**Lattice parameter b, heat capacity at 300 K, Drude plasma energy and longitudinal speed of sound of crystals of space group Cmcm that contain silicon**

For 6 crystals of space group Cmcm that contain silicon, we calculate the lattice parameter b, heat capacity at 300 K, Drude plasma energy and longitudinal speed of sound with PBEsol, running the calculations in VASP, and collect the results in the table below.

```
crystal   b (Å)  isobaric heat capacity at 300 K (J/(K·mol of atoms))  Drude plasma energy (eV)  longitudinal speed of sound (km/s)
BaSi     11.964                                                    24                     2.056                                3.67
SrSi     11.262                                                    24                     2.553                                5.05
CaSi     10.654                                                    23                     3.019                                6.74
YSi      10.457                                                    23                     3.720                                6.36
ZrSi2    14.575                                                    22                     3.579                                7.39
TiSi2    13.347                                                    21                     3.373                                8.46
```

Crystals with a higher Drude plasma energy mostly have a lower heat capacity at 300 K. The trend does not hold for YSi and TiSi2. The Drude plasma energy of YSi (3.720 eV) exceeds that of TiSi2 (3.373 eV), while the heat capacity at 300 K of YSi (23 J/(K·mol of atoms)) is higher than the 21 J/(K·mol of atoms) of TiSi2. The Drude plasma energy ranges from 2.056 eV for BaSi up to 3.720 eV for YSi.